Point defects in crystals that contain hafnium, gap between filled and empty levels and outward shift of the neighbours

For each of 17 point defects in crystals that contain hafnium, the gap between filled and empty levels and outward shift of the neighbours were calculated with PBEsol, using the unnamed plane-wave code, and are entered in the table.

```
crystal,crystal structure,defect,gap between filled and empty levels (eV),mean outward shift of neighbours (Å)
HfTiCo2Sb2,R3m,"Hf-on-Sb antisite (4-fold site), cell of 24 atoms",0.000,-0.043
Hf2AlPt2Sb,I-42d,"Hf-on-Pt antisite, cell of 24 atoms",0.000,0.088
HfTiTe4,–,"Ti vacancy, sheet, cell of 35 atoms",0.000,-0.020
HfSn3O8,C222,"Sn vacancy (site 1 of 2), cell of 35 atoms",0.000,0.307
Ba2HfTiO6,Fm-3m,"Ba vacancy, cell of 39 atoms",0.000,0.072
Hf2SiGeO8,I-4m2,"Hf vacancy (site 2 of 2), cell of 47 atoms",0.000,0.119
ZrHfO4,P2_1/m,"Hf vacancy, cell of 23 atoms",0.092,0.066
ZrHf2Te2S4,–,"Hf vacancy, sheet, cell of 35 atoms",0.099,0.307
ZrHf3O8,Amm2,"Hf vacancy (site 1 of 2), cell of 23 atoms",0.099,0.064
ZrHfTi2O8,Cm,"Ti vacancy (site 1 of 2), cell of 35 atoms",0.123,0.147
Hf2N2O,C2/m,"Hf vacancy (next to 4 N and 3 O), cell of 29 atoms",0.246,0.048
ZrHfGe2O8,I-4,"Ge vacancy (site 2 of 2), cell of 23 atoms",0.294,0.171
Hf3Ge3N8,Imm2,"Ge vacancy (5-fold site), cell of 27 atoms",1.161,0.565
ZrHf2Sn3N8,P1,"Zr-on-Sn antisite (site 2 of 3), cell of 28 atoms",1.505,0.005
Sr2HfTiO6,I4/m,"Hf-on-Ti antisite, cell of 40 atoms",2.957,0.077
Zr2HfTiO8,I-42m,"Hf-on-Zr antisite, cell of 24 atoms",3.457,-0.007
Hf2SiSnO8,I-4m2,"Hf-on-Sn antisite, cell of 48 atoms",3.634,-0.004
```

Sorting by outward shift of the neighbours does not put the gap between filled and empty levels in any recognisable order.